The values in the following table, the maximum gap near the Fermi level, defect formation energy and maximum shift of a host atom of 15 point defects in crystals that contain oxygen, were obtained from PBE calculations in VASP 6.6.1.

```
crystal     crystal structure                                                                         defect  max. gap near the Fermi level (eV)  defect formation energy (eV)  max. shift of a host atom (Å)
AlIn3O6                    R3                              Al-on-In antisite (site 1 of 3), cell of 40 atoms                                1.57                         -3.00                          0.250
Li2TaNbO6                  R3                                            Ta-on-Nb antisite, cell of 40 atoms                                3.56                         -0.59                          0.040
Sr2CaO3                 P-3m1  Ca-on-Sr antisite, −2.4% biaxial strain in the (0001) plane, cell of 24 atoms                                3.29                         -0.46                          0.064
ZrHfO4                 P2_1/m                                            Zr-on-Hf antisite, cell of 24 atoms                                4.20                          0.28                          0.015
ZnIn2GeO6                 R-3                                            In-on-Zn antisite, cell of 40 atoms                                1.03                          0.49                          0.091
MgZnO2                 Pmc2_1                                               H interstitial, cell of 33 atoms                                1.92                          1.58                          0.745
MgCdSn2O6                  R3                              Mg-on-Sn antisite (site 1 of 2), cell of 40 atoms                                1.56                          1.77                          0.103
RbNbO3                   P4mm                                              Rb interstitial, cell of 31 atoms                                2.06                          3.02                          1.526
GeSn3O8                  Immm                                      O vacancy (site 1 of 3), cell of 23 atoms                                0.86                          3.73                          0.576
Mg3Zn2CdO6               P3m1                                      O vacancy (site 6 of 6), cell of 35 atoms                                0.35                          4.34                          0.162
HfZn2O4                spinel                                                   Zn vacancy, cell of 27 atoms                                2.69                          5.29                          0.295
Zr3GeO8                 I-42m                                      O vacancy (3-fold site), cell of 23 atoms                                2.41                          5.90                          0.171
GaCuO2               P6_3/mmc           Ga vacancy, −1% biaxial strain in the (0001) plane, cell of 31 atoms                                0.98                          6.60                          0.139
MgSiO3                    R32                                                   Mg vacancy, cell of 39 atoms                                4.47                          7.57                          0.349
La2O3                   P-3m1      La interstitial, +2% biaxial strain in the (0001) plane, cell of 31 atoms                                2.99                         13.12                          0.323
```

At 4.47 eV, the maximum gap near the Fermi level of the Mg vacancy in MgSiO3 is the largest in the table. At the other end stands the O vacancy in Mg3Zn2CdO6, whose maximum gap near the Fermi level of 0.35 eV is the smallest. In this table, the maximum shift of a host atom and the maximum gap near the Fermi level show no clear relation to each other.